Results for crystals that contain selenium, density of states near the Fermi level, degree of spin polarisation near the Fermi level and net spin moment per atom

For 7 crystals that contain selenium I computed the density of states near the Fermi level, degree of spin polarisation near the Fermi level and net spin moment per atom with LDA in GPAW, and the results are collected in the table below.

```
crystal	DOS within 0.2 eV of the Fermi level (states/eV per atom)	degree of spin polarisation (%)	net moment per atom (μB)
Sr2TiMnSe6 (Fm-3m)	0.484	15	0.31
KTiSeS (Pmm2)	0.750	63	0.23
RbTiSeS (Pmm2)	0.754	65	0.23
NaTiSeS (Pmm2)	0.756	55	0.22
VSe2 (P6_3/mmc)	0.782	17	0.18
CsTiSeS (Pmm2)	0.815	62	0.22
FeGe2Te2Se (P3m1)	0.877	39	0.33
```

Of all the entries, FeGe2Te2Se shows the highest density of states near the Fermi level (0.877 states/eV per atom) and Sr2TiMnSe6 the lowest (0.484 states/eV per atom). Sorting by net spin moment per atom tells little about the density of states near the Fermi level here, as the two do not appear to be related. For NaTiSeS 0.756 states/eV per atom, KTiSeS 0.750 states/eV per atom, RbTiSeS 0.754 states/eV per atom, CsTiSeS 0.815 states/eV per atom there is no steady trend in the density of states near the Fermi level as the group is descended.